This table contains 14 crystals of three elements together with their formation energy and minimum direct gap. None of the values were taken from elsewhere, since I calculated all of them with PBEsol in VASP.

| crystal | structure | formation energy (eV/atom) | minimum direct gap (eV) |
|---|---|---|---|
| Sr2SiO4 | I4/mmm | -2.967 | 4.534 |
| TiZnO3 | R3c | -2.463 | 2.869 |
| Mg4HgTe5 | R3m | -0.681 | 0.755 |
| Al3In5N8 | P1 | -0.546 | 0.814 |
| Sc5BN6 | R32 | -1.599 | 2.034 |
| BaZrS3 | P3m1 | -1.639 | 1.469 |
| KBr2Cl | P4/mmm | -1.082 | 1.539 |
| CaAl2C2 | P-3m1 | -0.256 | 1.836 |
| Zn3Pb5O8 | Imm2 | -1.122 | 1.639 |
| NaGaS2 | I-42d | -0.964 | 2.613 |
| La3NbO7 | Cmcm | -3.415 | 3.033 |
| CsLi2Cl3 | Cmcm | -1.908 | 5.424 |
| AlGaS3 | Cm | -0.836 | 1.308 |
| Ta2Te2O9 | Fdd2 | -2.010 | 3.004 |

I found the highest formation energy for CaAl2C2, at -0.256 eV/atom, while the lowest belongs to La3NbO7, at -3.415 eV/atom. The minimum direct gap and the formation energy mostly move in opposite directions: when the minimum direct gap is larger, the formation energy is usually lower. For NaGaS2 and BaZrS3, the relation is reversed. The minimum direct gap of NaGaS2 is larger (2.613 eV against 1.469 eV), but its formation energy is higher (-0.964 eV/atom against -1.639 eV/atom). I split the table into the 5 crystals that contain oxygen and the rest. The first group has a mean formation energy of -2.395 eV/atom, the second one of -1.057 eV/atom. The minimum direct gap is almost equal for La3NbO7 (3.033 eV) and Ta2Te2O9 (3.004 eV). Their formation energy, however, differs clearly: -3.415 eV/atom for La3NbO7 and -2.010 eV/atom for Ta2Te2O9.